## Computed values for crystals of space group Amm2 that contain copper: density, volume per atom and lattice parameter c

This table collects the calculated density, volume per atom and lattice parameter c of 6 crystals of space group Amm2 that contain copper. All values come from r2SCAN+rVV10 calculations carried out in the unnamed code.

```
crystal	density (g/cm³)	volume per atom (Å³)	c (Å)
Al3CoNiCu	5.9	12.22	9.5740
Al3NiCuRh	6.5	12.95	9.7720
Al3NiCuRu	6.5	12.94	9.9688
GaCu2Ag4Sn	9.6	16.09	10.0836
Al3NiCuPt	8.3	13.24	10.5292
MnCdCu4Sn2S8	4.6	20.48	10.7942
```

The values of lattice parameter c span the interval between Al3CoNiCu, with 9.5740 Å, and MnCdCu4Sn2S8, with 10.7942 Å. On the whole, a larger lattice parameter c goes with a larger volume per atom. One departure from the tendency involves Al3NiCuRu and Al3NiCuRh. Although Al3NiCuRu has the larger lattice parameter c of the two, at 9.9688 Å against 9.7720 Å, its volume per atom of 12.94 Å³ is smaller than the 12.95 Å³ of Al3NiCuRh. The calculations do not indicate whether all the crystals can be prepared, and some have so far existed only on paper.